Crystals of space group Pmm2: Young's modulus and density

We use MACE 0.3.16 to calculate, with MACE-MPA-0, the Young's modulus and density of 12 crystals of space group Pmm2. The table collects the results. Keep in mind that calculations like these do not reveal whether the crystals can all be made. Some of them exist only on paper.

```
crystal,Young's modulus (GPa),density (g/cm³)
Ti2TaAl3Co6,177.5,7.71
CoNi2Cu,221.0,8.89
Rh5Re3,375.8,15.56
In2NiCuAg4,62.5,9.46
Co3Rh,253.2,9.74
MgZnHg2Te4,38.8,6.01
Mn2Ni6Pd3Pt,201.6,10.41
MgZn2HgSe4,49.5,5.31
AlBSbAs,76.9,4.77
MnCoNi6,216.4,8.66
CrW2MoC4,479.3,11.82
Zr4Hf3In,102.8,9.25
```

- On the whole, the crystals with the higher density also have the higher Young's modulus.
- Compare In2NiCuAg4 and Ti2TaAl3Co6. The density of In2NiCuAg4 is higher, 9.46 g/cm³ against 7.71 g/cm³, but its Young's modulus is lower: 62.5 GPa against 177.5 GPa.
- The density ranges from 4.77 g/cm³ for AlBSbAs to 15.56 g/cm³ for Rh5Re3.